# Screening of crystals of the CsCl type: mean nearest-neighbour distance, density and bulk modulus

Calculations with PBEsol in VASP provided the mean nearest-neighbour distance, density and bulk modulus of 9 crystals of the CsCl type, which are presented in the following table.

\begin{tabular}{lrrr}
\hline
crystal & mean nearest-neighbour distance (Å) & density (g/cm³) & bulk modulus (GPa) \\
\hline
TaW & 2.7794 & 18.32 & 265.39 \\
VW & 2.6413 & 13.74 & 265.03 \\
NbW & 2.7755 & 13.96 & 252.70 \\
TaMo & 2.7677 & 14.09 & 248.73 \\
NbCu & 2.6744 & 8.82 & 185.49 \\
ZrCu & 2.7937 & 7.65 & 128.97 \\
BiSb & 3.3176 & 9.77 & 64.76 \\
GdCd & 3.2161 & 8.74 & 57.95 \\
KCl & 3.2387 & 2.37 & 22.09 \\
\hline
\end{tabular}

The data suggest a general tendency: where the bulk modulus is higher, the density is usually higher too. An exception is VW. Its bulk modulus (265.03 GPa) is higher than that of TaMo (248.73 GPa), yet its density, 13.74 g/cm³, is lower than the 14.09 g/cm³ of TaMo.

No steady trend in bulk modulus is seen when one element is exchanged for the one below it in its group: VW 265.03 GPa, NbW 252.70 GPa, TaW 265.39 GPa. Crystals that contain tungsten, 3 in number, show a mean bulk modulus of 261.04 GPa, while the others show 118.00 GPa. Among the crystals in the table, TaW has the highest bulk modulus, at 265.39 GPa, and KCl has the lowest bulk modulus, at 22.09 GPa.